### Crystals of four elements: degrees of spin polarisation near the Fermi level

Below are degrees of spin polarisation near the Fermi level for 7 crystals of four elements. They come from calculations with LAK, carried out in VASP 6.6.1. These calculations start from structures relaxed earlier with PBEsol. The mean atomic mass needs no calculation, since it follows from the formula of each crystal.

| crystal | structure | degree of spin polarisation (%) | mean atomic mass (u) |
|---|---|---|---|
| Na2Mn2CS | P4mm | 7.7 | 33.3 |
| Ti3CrCN3 | Pm | 31.9 | 31.2 |
| KCeRu2O6 | P4/mmm | 35.5 | 47.7 |
| AlFeBi2O6 | C2/m | 49.0 | 59.7 |
| NbCr2AlTe6 | R3 | 75.9 | 98.9 |
| KGdRu2O6 | P4/mmm | 83.6 | 49.4 |
| Ce2AsICl2 | P4mm | 99.3 | 92.2 |

Of all entries, Ce2AsICl2 shows the highest degree of spin polarisation near the Fermi level (99.3 %) and Na2Mn2CS the lowest (7.7 %). Crystals with a higher mean atomic mass tend to have a higher degree of spin polarisation near the Fermi level as well, though not in every case. Compare Na2Mn2CS and Ti3CrCN3: mean atomic mass 33.3 u and 31.2 u, degree of spin polarisation near the Fermi level 7.7 % and 31.9 %. Here the crystal with the higher mean atomic mass has the lower degree of spin polarisation near the Fermi level, against the trend.